# Calculated mean nearest-neighbour distance and formation energy of crystals that contain tantalum

Below are 15 crystals that contain tantalum with their mean nearest-neighbour distance and formation energy, as calculated using UPET 0.3.1 with PET-OMat-S.

| crystal | structure | mean nearest-neighbour distance (Å) | formation energy (eV/atom) |
|---|---|---|---|
| Ta2Ag | I4/mcm | 2.6808 | 0.482 |
| ZrTaNbVC4 | R3m | 2.2086 | -0.612 |
| TaVGe | I4/mmm | 2.5742 | -0.110 |
| Ta3NbC4 | Pmmm | 2.2271 | -0.613 |
| Ta3Ge | Pm-3n | 2.6677 | -0.163 |
| TaAlPt | half-Heusler | 2.6260 | -0.689 |
| Ta5NbN6 | Cm | 2.0900 | -1.170 |
| Ta3V2CrC6 | C2/m | 2.1416 | -0.417 |
| TaMn6Al3As3 | P-6m2 | 2.5409 | -0.243 |
| Ta3BeGa | Cmmm | 2.4606 | -0.233 |
| TaNbMo6 | P4/mmm | 2.6588 | 0.230 |
| TiTaMo4 | Amm2 | 2.7188 | -0.108 |
| Ta3NbP4 | C2 | 2.5362 | -0.938 |
| TaMo3 | Fm-3m | 2.7665 | -0.111 |
| TiTaSi4 | Amm2 | 2.5195 | -0.435 |

Crystals with a higher formation energy mostly have a larger mean nearest-neighbour distance as well, though not in every case. One exception: Ta3V2CrC6 has the higher formation energy (-0.417 eV/atom against -0.938 eV/atom for Ta3NbP4), yet its mean nearest-neighbour distance (2.1416 Å) is smaller than that of Ta3NbP4 (2.5362 Å). Splitting the table, the 3 crystals that contain molybdenum average 0.004 eV/atom in formation energy, while the remaining ones average -0.428 eV/atom. At the top of the formation energy range sits Ta2Ag with 0.482 eV/atom. At the bottom is Ta5NbN6 with -1.170 eV/atom.